### Calculated longitudinal speed of sound, lattice parameter a and Young's modulus for crystals with the rock-salt structure

The table below lists the longitudinal speed of sound, lattice parameter a and Young's modulus of 11 crystals with the rock-salt structure, all calculated with SevenNet-l3i5 in SevenNet 0.13.0.

```
crystal  longitudinal speed of sound (km/s)   a (Å)  Young's modulus (GPa)
TiN                                     9.4  4.2509                 362.26
ZrN                                     7.5  4.6146                 310.67
ZrSi                                    6.1  5.4188                 108.28
InN                                     5.7  4.7107                 213.82
LuN                                     5.5  4.7550                 307.50
InP                                     4.4  5.5407                  70.66
GdAs                                    4.0  5.8923                  92.74
InAs                                    3.6  5.7580                  57.43
SnSe                                    3.6  6.0610                  55.79
SnTe                                    3.3  6.4126                  55.91
GdBi                                    2.8  6.4076                  51.94
```

In this set, the Young's modulus was highest for TiN, with 362.26 GPa, and lowest for GdBi, with 51.94 GPa. The Young's modulus and the longitudinal speed of sound mostly rose together: crystals with a higher Young's modulus generally showed a higher longitudinal speed of sound. Comparing LuN with ZrSi went against the tendency: the Young's modulus of LuN was higher (307.50 GPa against 108.28 GPa), yet its longitudinal speed of sound was lower (5.5 km/s against 6.1 km/s). Along the series InN 213.82 GPa, InP 70.66 GPa, InAs 57.43 GPa, in which one element moved down its group while the rest stayed the same, every step lowered the Young's modulus. Averaged over the 4 crystals that contain nitrogen, the Young's modulus was 298.56 GPa. For the other crystals, the mean was 70.39 GPa.